### Calculated mean nearest-neighbour distance, density of states near the Fermi level and work function of films with (001) faces

The following table contains calculated mean nearest-neighbour distance, density of states near the Fermi level and work function for 10 films with (001) faces. The calculations used r2SCAN as implemented in VASP.

```
crystal           crystal structure    film  mean nearest-neighbour distance (Å)  DOS within 0.2 eV of the Fermi level (states/eV per atom)  work function (eV)
Nb2VCN2(001)                 I4/mmm  13.4 Å                                 2.09                                                        0.5                 3.0
Hf2NbC3(001)                 I4/mmm  20.4 Å                                 2.24                                                        0.2                 3.5
Zr(001)                         fcc   6.8 Å                                 3.10                                                        1.9                 3.8
Ni3Sn2Bi2(001)                 C2/m   5.2 Å                                 2.58                                                        0.6                 4.2
HfGe2(001)                     Cmcm   9.4 Å                                 2.63                                                        0.3                 4.3
Ga2Cu(001)                   P4/mmm   5.8 Å                                 2.62                                                        0.5                 4.5
Ta4InTe4Se4(001)              F-43m   5.5 Å                                 2.62                                                        0.8                 4.7
MoO2(001)                     Fd-3m   4.1 Å                                 1.95                                                        0.3                 5.0
Zn2C(001)                  P4_2/mnm   6.6 Å                                 1.95                                                        0.2                 5.1
Rh(001)                         fcc  17.0 Å                                 2.66                                                        1.4                 5.1
```

The table shows a tendency for the density of states near the Fermi level to rise with the mean nearest-neighbour distance. Although HfGe2(001) has a larger mean nearest-neighbour distance than Ni3Sn2Bi2(001) (2.63 Å and 2.58 Å), its density of states near the Fermi level of 0.3 states/eV per atom is lower than the 0.6 states/eV per atom of Ni3Sn2Bi2(001).

The mean nearest-neighbour distance of HfGe2(001) (2.63 Å) is close to that of Rh(001) (2.66 Å). Their density of states near the Fermi level, however, differs clearly, at 0.3 states/eV per atom and 1.4 states/eV per atom. The 3 crystals that contain carbon have a mean density of states near the Fermi level of 0.3 states/eV per atom, the others a mean of 0.8 states/eV per atom.